## Results for crystals that contain barium: mean nearest-neighbour distance, refractive index, maximum zone-centre phonon frequency without LO shift and band gap

Using the unnamed code with LDA, I obtained the mean nearest-neighbour distance, refractive index, maximum zone-centre phonon frequency without LO shift and band gap of 6 crystals that contain barium, listed in the table below.

<table>
<tr><th>crystal</th><th>structure</th><th>mean nearest-neighbour distance (Å)</th><th>long-wavelength refractive index</th><th>max. phonon at Γ, no LO shift (cm⁻¹)</th><th>band gap (eV)</th></tr>
<tr><td>BaBiAsO6</td><td>P312</td><td>1.963</td><td>2.0</td><td>651.66</td><td>1.8</td></tr>
<tr><td>BaTiO3</td><td>cubic perovskite</td><td>2.130</td><td>2.6</td><td>479.81</td><td>1.8</td></tr>
<tr><td>BaTiO3</td><td>P4mm</td><td>2.079</td><td>2.5</td><td>509.51</td><td>1.8</td></tr>
<tr><td>BaTiO3</td><td>Amm2</td><td>2.066</td><td>2.5</td><td>509.14</td><td>2.0</td></tr>
<tr><td>Ba2HfTiO6</td><td>Fm-3m</td><td>2.147</td><td>2.4</td><td>808.41</td><td>2.5</td></tr>
<tr><td>BaZrO3</td><td>cubic perovskite</td><td>2.245</td><td>2.2</td><td>527.34</td><td>3.2</td></tr>
</table>

- Ba2HfTiO6 has the highest maximum zone-centre phonon frequency without LO shift in the table, at 808.41 cm⁻¹, while the lowest maximum zone-centre phonon frequency without LO shift, 479.81 cm⁻¹, belongs to BaTiO3 (cubic perovskite).
- Crystals with a higher refractive index tend to have a lower maximum zone-centre phonon frequency without LO shift, although the trend is not without exceptions.
- This does not hold for Ba2HfTiO6 and BaBiAsO6. Although the refractive index of Ba2HfTiO6 is higher (2.4 compared with 2.0), its maximum zone-centre phonon frequency without LO shift of 808.41 cm⁻¹ is higher than the 651.66 cm⁻¹ of BaBiAsO6.